Crystals of space group R3m that contain selenium: calculated formation energy, lattice parameter a, band gap and density

We report the formation energy, lattice parameter a, band gap and density of 7 crystals of space group R3m that contain selenium, calculated at the optB88-vdW level with VASP 6.6.1.

```
crystal,formation energy (eV/atom),a (Å),band gap (eV),density (g/cm³)
ZnTlAsSe,-0.1958,4.302,0.00,6.3
ZnInAsSe,-0.4200,4.237,0.00,5.2
Ga2TeSe,-0.4399,3.985,0.31,5.1
AlCuSe2,-0.5978,4.017,0.00,4.6
ZnBiAsSe,-0.2397,4.078,0.21,5.9
Al2TeSe,-0.6042,3.958,1.11,3.8
ScZnAsSe,-0.8103,4.167,1.27,4.2
```

Among these crystals, ZnTlAsSe has the largest lattice parameter a (4.302 Å) and Al2TeSe the smallest (3.958 Å). As a general tendency, the density is higher in crystals whose lattice parameter a is larger. For ScZnAsSe and Ga2TeSe the pattern is reversed: ScZnAsSe leads in lattice parameter a (4.167 Å against 3.985 Å), yet its density is lower (4.2 g/cm³ against 5.1 g/cm³). For the 4 crystals that contain zinc, the lattice parameter a averages 4.196 Å. The other crystals average 3.987 Å.